# The maximum shift of a host atom and outward shift of the neighbours of tellurium vacancies

The following table gives calculated maximum shift of a host atom and outward shift of the neighbours for 9 tellurium vacancies. The calculations used PBEsol as implemented in VASP.

| crystal | crystal structure | defect | max. shift of a host atom (Å) | mean outward shift of neighbours (Å) |
|---|---|---|---|---|
| SnTe2 | Fd-3m | Te vacancy, cell of 23 atoms | 0.30 | 0.18 |
| Be4TeO7 | F-43m | Te vacancy, cell of 47 atoms | 0.29 | 0.15 |
| Re3MoTe4S4 | R3m | Te vacancy (next to 3 Re), cell of 23 atoms | 0.08 | 0.01 |
| Nb3Te4 | P6_3/m | Te vacancy (6-fold site), cell of 27 atoms | 0.07 | −0.01 |
| LaTeCl | Pnma | Te vacancy, cell of 23 atoms | 0.14 | −0.02 |
| Bi2Sb2Te5Se | – | Te vacancy (site 3 of 5), sheet, cell of 19 atoms | 0.31 | −0.14 |
| MgHgTe2 | R3m | Te vacancy (next to 1 Hg and 3 Mg), cell of 27 atoms | 1.73 | −0.25 |
| InTe | rock salt | Te vacancy, cell of 31 atoms | 1.39 | −0.27 |
| Zn2TeSe | R3m | Te vacancy, +0.5% biaxial strain in the (0001) plane, cell of 27 atoms | 0.76 | −0.39 |

The maximum shift of a host atom is largest for the Te vacancy in MgHgTe2, with 1.73 Å, and smallest for the Te vacancy in Nb3Te4, with 0.07 Å. Crystals with a larger maximum shift of a host atom generally have a smaller outward shift of the neighbours. One departure from the trend concerns the Te vacancy in SnTe2 and the Te vacancy in Nb3Te4. The maximum shift of a host atom is 0.30 Å for the Te vacancy in SnTe2 and 0.07 Å for the Te vacancy in Nb3Te4, while the outward shift of the neighbours is 0.18 Å and −0.01 Å respectively, so the outward shift of the neighbours of the Te vacancy in SnTe2 is larger.